Point defects in crystals that contain zirconium compared by distance to the site's neighbours, change in volume per atom and density of states near the Fermi level

This table holds 7 point defects in crystals that contain zirconium. Each row gives the distance to the site's neighbours, change in volume per atom and density of states near the Fermi level, calculated with r2SCAN+rVV10 in VASP.

\begin{tabular}{lrrrrr}
\hline
crystal & crystal structure & defect & mean distance to neighbours (Å) & change in volume (\%) & DOS within 0.4 eV of the Fermi level (states/eV per atom) \\
\hline
ZrNi2Si2 & I4/mmm & 25\% Ga & 2.33 & 2.08 & 0.640 \\
ZrHf2CN & R3m & 25\% B & 2.32 & 1.25 & 0.481 \\
ZrN & I4/mmm & 25\% C, −0.75\% biaxial strain in the (001) plane & 2.28 & 1.11 & 0.265 \\
ZrTiN2 & P4/mmm & 25\% O & 2.24 & 0.35 & 0.509 \\
Zr2InC & P6\_3/mmc & Sn-doped, cell of 32 atoms & 3.26 & -0.17 & 0.278 \\
ZrTaN2 & P-6m2 & Hf-doped, cell of 36 atoms & 2.26 & -0.24 & 0.355 \\
Zr2CN & P4/mmm & 16.7\% Hf & 2.33 & -0.87 & 0.237 \\
\hline
\end{tabular}

Crystals with a larger change in volume per atom mostly have a higher density of states near the Fermi level as well. An exception is ZrN with 25% C against Hf-doped ZrTaN2: ZrN with 25% C has the larger change in volume per atom of the two (1.11 % against −0.24 %), yet its density of states near the Fermi level of 0.265 states/eV per atom is lower than that of Hf-doped ZrTaN2 (0.355 states/eV per atom). At the top of the density of states near the Fermi level scale stands ZrNi2Si2 with 25% Ga, with 0.640 states/eV per atom. At the bottom stands Zr2CN with 16.7% Hf, with 0.237 states/eV per atom.